Crystals of space group Pnma: calculated band gap and formation energy

For 13 crystals of space group Pnma I computed band gap and formation energy at the r2SCAN+rVV10 level in the unnamed code. The table gives the values.

```
crystal	band gap (eV)	formation energy (eV/atom)
NaMgF3	8.055	-3.55
BaF2	7.717	-4.22
CO2	7.279	-1.40
BaCl2	5.446	-3.03
SnSO4	4.473	-1.54
HfO2	3.925	-3.78
SnSeO4	3.346	-0.97
SnTeO4	1.992	-1.00
Ga2Se3	1.540	-0.59
SnS	1.044	-0.58
Sc2Se3	0.436	-1.88
SnTe	0.316	-0.27
NiSi	0.000	-0.49
```

Of all the crystals, NaMgF3 has the largest band gap, at 8.055 eV, and NiSi has the smallest, at 0.000 eV. Sorting by band gap shows a tendency: the crystals with a larger band gap mostly have a lower formation energy. SnSeO4 and Sc2Se3 are an exception. SnSeO4 has the larger band gap (3.346 eV against 0.436 eV). Yet its formation energy is higher, at −0.97 eV/atom against −1.88 eV/atom. The series SnSO4 4.473 eV, SnSeO4 3.346 eV, SnTeO4 1.992 eV shows the band gap falling at each step down the group.